# Table of ionisation energy and electron affinity for films that contain oxygen

The table lists the ionisation energy and electron affinity of 7 films that contain oxygen, as calculated with LDA in SIESTA 5.4.2. The crystal structures had been relaxed with r2SCAN before these calculations.

```
crystal         crystal structure    film  ionisation energy (eV)  electron affinity (eV)
SnSiO4(110)                C222_1   5.1 Å                    8.52                    5.89
TaRhO4(110)                I4_1md   7.1 Å                    6.75                    6.51
LiTaO2(11-20)            P6_3/mmc   5.8 Å                    3.02                    2.96
Ga2O3(100)                   C2/m  11.9 Å                    7.30                    5.22
Sr2HfSnO6(100)               I4/m   5.7 Å                    5.38                    2.42
MgZn4O5(100)                 C2/m   4.3 Å                    5.24                    5.15
Na3BiO4(100)                I-42m  13.1 Å                    5.81                    5.08
```

Of all crystals in the table, Sr2HfSnO6(100) has the smallest electron affinity (2.42 eV) and TaRhO4(110) the largest (6.51 eV). In general, the ionisation energy is higher where the electron affinity is larger. This does not hold for every pair. TaRhO4(110) has a larger electron affinity than SnSiO4(110) (6.51 eV against 5.89 eV), but a lower ionisation energy (6.75 eV against 8.52 eV).